Maximum atomic spin moment and maximum shift of a host atom in point defects in crystals that contain fluorine

I calculated the maximum atomic spin moment and maximum shift of a host atom of 9 point defects in crystals that contain fluorine with PBE in Quantum ESPRESSO, and the table below lists the results.

| crystal | crystal structure | defect | max. spin moment of an atom (μB) | max. shift of a host atom (Å) |
|---|---|---|---|---|
| AlF3 | ReO3 type | F vacancy, cell of 31 atoms | 0.0 | 0.0 |
| CsRbClF | P4mm | Cl vacancy, cell of 31 atoms | 0.0 | 0.1 |
| RbF | rock salt | F vacancy, cell of 31 atoms | 0.0 | 0.1 |
| CdF2 | fluorite | F interstitial, cell of 25 atoms | 0.4 | 0.1 |
| CsF | rock salt | F vacancy, cell of 31 atoms | 0.0 | 0.1 |
| Na2LiF3 | P-3m1 | Na vacancy, cell of 23 atoms | 0.1 | 0.2 |
| CrF3 | R-3c | Cr vacancy, cell of 31 atoms | 2.2 | 0.2 |
| RbMnF3 | cubic perovskite | H interstitial, cell of 31 atoms | 4.0 | 0.7 |
| Rb3NaMg4F12 | Im-3m | Cu interstitial, cell of 41 atoms | 0.2 | 1.1 |

I see the maximum atomic spin moment and the maximum shift of a host atom rising together in most cases: a crystal with a larger maximum atomic spin moment usually has a larger maximum shift of a host atom. An exception I find is the F interstitial in CdF2, whose maximum atomic spin moment (0.4 μB) is larger than that of the Na vacancy in Na2LiF3 (0.1 μB) while its maximum shift of a host atom (0.1 Å) is smaller than that of the Na vacancy in Na2LiF3 (0.2 Å).